All entries are calculated values: the distance to the site's neighbours and substitution energy of 10 antimony-doped crystals, computed with PBEsol using VASP.

```
crystal,crystal structure,defect,mean distance to neighbours (Å),substitution energy (eV)
ZnCo2S4,spinel,"Sb-doped, cell of 28 atoms",2.523,2.40
SnPbTe2,P4/mmm,"Sb-doped, cell of 32 atoms",3.108,0.97
PtBi,NiAs type,"Sb-doped, cell of 32 atoms",2.765,-0.32
LaSn3,Cu3Au type,"Sb-doped, cell of 32 atoms",3.356,-0.04
Sc5Pb3,P6_3/mcm,"Sb-doped, cell of 32 atoms",3.139,-1.00
ZnHgTeSe,P3m1,"Sb-doped, cell of 36 atoms",2.665,0.77
Se,C2,"Sb-doped, +2% biaxial strain in the (11-20) plane, cell of 24 atoms",2.690,-0.12
Si7Ge,P-42m,"Sb-doped, −2.25% biaxial strain in the (001) plane, cell of 32 atoms",2.553,0.93
Cr2NiO4,spinel,"Sb-doped, cell of 28 atoms",2.105,1.08
CdSnS3,R32,"Sb-doped, cell of 30 atoms",2.633,0.89
```

A higher substitution energy is, for most entries, accompanied by a smaller distance to the site's neighbours. Sb-doped SnPbTe2 and Sb-doped ZnHgTeSe run counter to this tendency. With 0.97 eV, Sb-doped SnPbTe2 has a higher substitution energy than Sb-doped ZnHgTeSe with 0.77 eV, but a larger distance to the site's neighbours: 3.108 Å compared with 2.665 Å. The tendency is also not followed by Sb-doped LaSn3 relative to Sb-doped PtBi. The substitution energy is higher for Sb-doped LaSn3 (−0.04 eV) than for Sb-doped PtBi (−0.32 eV), whereas the distance to the site's neighbours is larger for Sb-doped LaSn3 (3.356 Å) than for Sb-doped PtBi (2.765 Å). The substitution energy ranges from −1.00 eV for Sb-doped Sc5Pb3 to 2.40 eV for Sb-doped ZnCo2S4. Only neutral defects are treated, and their energies assume that atoms are exchanged with the pure elements.